The outward shift of the neighbours and maximum shift of a host atom of 14 selenium vacancies in crystals that contain selenium in this table come from PBE+D3(BJ) calculations in CP2K.

```
crystal   crystal structure                                                                                        defect  mean outward shift of neighbours (Å)  max. shift of a host atom (Å)
ZnCdSe2                 R3m  Se vacancy (next to 3 Cd and 1 Zn), +2% biaxial strain in the (0001) plane, cell of 27 atoms                                 -0.37                           0.67
Sn2Se3S                P3m1                                                    Se vacancy (site 2 of 3), cell of 23 atoms                                  0.03                           0.58
Sn4Se3S5                 Cm                                                    Se vacancy (site 2 of 2), cell of 23 atoms                                  0.05                           0.57
Sb2SeSI2             P2_1/m                                                                  Se vacancy, cell of 23 atoms                                 -0.20                           0.55
Sb8Se5S7                 Pm                                                    Se vacancy (site 3 of 5), cell of 39 atoms                                 -0.20                           0.53
As4Se3S3                  –                                             Se vacancy (site 3 of 3), sheet, cell of 29 atoms                                 -0.10                           0.41
AgSe            zinc blende                                                                  Se vacancy, cell of 31 atoms                                  0.34                           0.34
GeSn2Se6               C2/m                                          Se vacancy (next to 1 Ge and 2 Sn), cell of 26 atoms                                  0.22                           0.33
Ge2Se3S                   –                                             Se vacancy (site 1 of 3), sheet, cell of 35 atoms                                  0.28                           0.28
Sb4Se3S3                 Pm                                                    Se vacancy (site 5 of 6), cell of 39 atoms                                 -0.25                           0.26
Al4Se3S                P3m1                                                    Se vacancy (site 1 of 3), cell of 31 atoms                                 -0.22                           0.24
SnSeS                  P3m1                        Se vacancy, +0.8% biaxial strain in the (0001) plane, cell of 26 atoms                                  0.19                           0.20
Se                   P3_121                                                                  Se vacancy, cell of 26 atoms                                 -0.12                           0.15
Sb2Te2Se                R3m                                                                  Se vacancy, cell of 34 atoms                                 -0.09                           0.10
```

Sorting by the outward shift of the neighbours leaves the maximum shift of a host atom without a clear pattern. Averaged over the 4 crystals that contain tin, the outward shift of the neighbours is 0.12 Å. The remaining crystals average -0.09 Å.